### Table of substitution energy, change in volume per atom and gap between filled and empty levels for selenium-doped crystals that contain sulfur

The table lists the substitution energy, change in volume per atom and gap between filled and empty levels of 7 selenium-doped crystals that contain sulfur. All values were calculated with PBE in the unnamed plane-wave code.

| crystal | crystal structure | defect | substitution energy (eV) | change in volume (%) | gap between filled and empty levels (eV) |
|---|---|---|---|---|---|
| Pb3TeS2 | P-3m1 | Se-doped, cell of 24 atoms | -0.3 | -1.3 | 0.356 |
| Hg3S2Cl2 | I2_13 | Se-doped, cell of 28 atoms | -0.1 | 0.7 | 1.923 |
| PbS | rock salt | Se-doped, cell of 32 atoms | 0.0 | 0.7 | 0.472 |
| CdS | P6_3mc | Se-doped, cell of 48 atoms | 0.1 | 0.6 | 1.002 |
| MnCd2S3 | P3m1 | Se-doped, cell of 24 atoms | 0.2 | 1.1 | 0.342 |
| ZnS | R3m | Se-doped, cell of 40 atoms | 0.3 | 0.8 | 1.953 |
| MgZn2Cd2S5 | R3m | Se-doped, cell of 40 atoms | 0.4 | 0.8 | 1.503 |

As a rule, a larger change in volume per atom goes with a higher substitution energy in this table. Compare Se-doped Hg3S2Cl2 with Se-doped CdS. The change in volume per atom is larger for Se-doped Hg3S2Cl2 (0.7 % against 0.6 %). The substitution energy is lower for Se-doped Hg3S2Cl2 (-0.1 eV against 0.1 eV). This runs against the tendency.